Volume per atom and density for a set of crystals that contain tellurium

For 11 crystals that contain tellurium, volume per atom and density were computed with VASP at the PBE+D3(BJ) level and are collected below. The mean atomic mass is not a calculated result but follows from the formula.

```json
[
  {"crystal": "Zr2TeSeS2", "structure": "Pm", "mean atomic mass (u)": 75.5, "volume per atom (Å³)": 24.386, "density (g/cm³)": 5.1},
  {"crystal": "Ga2In2TeSeS2", "structure": "P3", "mean atomic mass (u)": 80.0, "volume per atom (Å³)": 26.714, "density (g/cm³)": 5.0},
  {"crystal": "Sn3Te2S4", "structure": "P3m1", "mean atomic mass (u)": 82.2, "volume per atom (Å³)": 25.012, "density (g/cm³)": 5.5},
  {"crystal": "Nb2W2Te3S5", "structure": "Pm", "mean atomic mass (u)": 91.4, "volume per atom (Å³)": 20.948, "density (g/cm³)": 7.2},
  {"crystal": "Ga3In9Te5Se6S", "structure": "P31m", "mean atomic mass (u)": 99.4, "volume per atom (Å³)": 30.614, "density (g/cm³)": 5.4},
  {"crystal": "Sb2Te2O", "structure": "P4/nmm", "mean atomic mass (u)": 102.9, "volume per atom (Å³)": 25.704, "density (g/cm³)": 6.7},
  {"crystal": "Nb3Te4Se2", "structure": "P3m1", "mean atomic mass (u)": 105.2, "volume per atom (Å³)": 23.677, "density (g/cm³)": 7.4},
  {"crystal": "In2TeSe", "structure": "P4/mmm", "mean atomic mass (u)": 109.1, "volume per atom (Å³)": 27.381, "density (g/cm³)": 6.6},
  {"crystal": "HfPt2TeSe3S2", "structure": "Cm", "mean atomic mass (u)": 110.8, "volume per atom (Å³)": 21.900, "density (g/cm³)": 8.4},
  {"crystal": "BiSb2AsTe3Se3", "structure": "Pm", "mean atomic mass (u)": 114.7, "volume per atom (Å³)": 28.356, "density (g/cm³)": 6.7},
  {"crystal": "BiSb3Te4Se2", "structure": "Pm", "mean atomic mass (u)": 124.3, "volume per atom (Å³)": 30.135, "density (g/cm³)": 6.8}
]
```

Densities range from 5.0 g/cm³ for Ga2In2TeSeS2 to 8.4 g/cm³ for HfPt2TeSe3S2. Where the density is higher, the mean atomic mass is usually higher too. This does not hold for Nb2W2Te3S5 and In2TeSe: Nb2W2Te3S5 has the higher density (7.2 g/cm³ against 6.6 g/cm³), but its mean atomic mass is lower (91.4 u against 109.1 u). More room per atom explains why In2TeSe is less dense than Nb2W2Te3S5 although its atoms are heavier. Its volume per atom is 27.381 Å³, compared with 20.948 Å³, and density is mean atomic mass over volume per atom.

Calculations of this kind do not show whether all of these crystals can be made, and some exist only on paper.